Table of volume per atom and density for crystals that contain gold

The following 12 crystals that contain gold are shown with volume per atom and density. The calculations used PBEsol and were run in VASP.

```json
[
  {"crystal": "NiAu4", "structure": "Im-3m", "volume per atom (Å³)": 18.40, "density (g/cm³)": 15.276},
  {"crystal": "FeAu", "structure": "R-3m", "volume per atom (Å³)": 14.52, "density (g/cm³)": 14.457},
  {"crystal": "InAg2Au2", "structure": "P3m1", "volume per atom (Å³)": 17.86, "density (g/cm³)": 13.471},
  {"crystal": "LiAuIr", "structure": "Imma", "volume per atom (Å³)": 17.18, "density (g/cm³)": 12.763},
  {"crystal": "CoAu3Sn4", "structure": "P2/m", "volume per atom (Å³)": 20.68, "density (g/cm³)": 11.289},
  {"crystal": "In4CoAg6Au", "structure": "Cm", "volume per atom (Å³)": 17.66, "density (g/cm³)": 10.674},
  {"crystal": "AuBiTeSe", "structure": "R3m", "volume per atom (Å³)": 25.38, "density (g/cm³)": 10.017},
  {"crystal": "Sr2Au3PdGe4", "structure": "I2_12_12_1", "volume per atom (Å³)": 20.56, "density (g/cm³)": 9.395},
  {"crystal": "In4CuAu", "structure": "P4/mmm", "volume per atom (Å³)": 21.84, "density (g/cm³)": 9.121},
  {"crystal": "Au2BrCl", "structure": "P3m1", "volume per atom (Å³)": 24.46, "density (g/cm³)": 8.642},
  {"crystal": "Au2S3I", "structure": "R-3m", "volume per atom (Å³)": 23.51, "density (g/cm³)": 7.264},
  {"crystal": "K2InAuCl6", "structure": "Fm-3m", "volume per atom (Å³)": 27.21, "density (g/cm³)": 3.678}
]
```

Most pairs of crystals follow one pattern. The one with the larger volume per atom has the lower density. Not every pair fits. For NiAu4 the volume per atom is 18.40 Å³, for LiAuIr it is 17.18 Å³, so NiAu4 has the larger volume per atom. Its density, 15.276 g/cm³, is still higher than that of LiAuIr, 12.763 g/cm³. NiAu4 is denser than LiAuIr, although its volume per atom is larger. The reason is the mass of its atoms. On average they weigh 169 u, against 132 u for LiAuIr. Density is mean atomic mass over volume per atom. K2InAuCl6 has the largest volume per atom in the table, 27.21 Å³. FeAu has the smallest volume per atom, 14.52 Å³.